**Results for crystals that contain boron: band gap, minimum optical phonon frequency and mean nearest-neighbour distance**

This table contains calculated values of band gap, minimum optical phonon frequency and mean nearest-neighbour distance for 12 crystals that contain boron. The calculations used rev-vdW-DF2 and were carried out in VASP.

| crystal | band gap (eV) | min. optical phonon at Γ (cm⁻¹) | mean nearest-neighbour distance (Å) |
|---|---|---|---|
| B2Te3 (R-3c) | 0.35 | 27.01 | 2.183 |
| ZrB2 (P6/mmm) | 0.00 | 451.85 | 2.065 |
| B2Se3 (R-3c) | 0.93 | 31.65 | 1.970 |
| BPS4 (I222) | 1.78 | 86.27 | 1.961 |
| ScBN2 (P-6m2) | 0.00 | -446.23 | 1.834 |
| AlBCO (P3m1) | 1.29 | 135.55 | 1.711 |
| Al2B2SbN3 (Pmm2) | 0.00 | -450.38 | 1.660 |
| B2PN (C2/m) | 0.43 | 43.53 | 1.562 |
| B3PN2 (R32) | 1.66 | 26.25 | 1.534 |
| AlB2N3 (R-3c) | 2.88 | 12.25 | 1.520 |
| AlB4N5 (Cm) | 1.94 | 124.52 | 1.468 |
| BN (R3m) | 4.05 | 740.96 | 1.450 |

Crystals with a larger band gap mostly have a smaller mean nearest-neighbour distance. B2Se3 and Al2B2SbN3 deviate from this tendency. B2Se3 has the larger band gap of the two (0.93 eV against 0.00 eV), yet its mean nearest-neighbour distance is larger than that of Al2B2SbN3 (1.970 Å against 1.660 Å). The table gives the computed phonon frequencies. Imaginary frequencies appear with a negative sign and show that the structure, in this form, is not stable.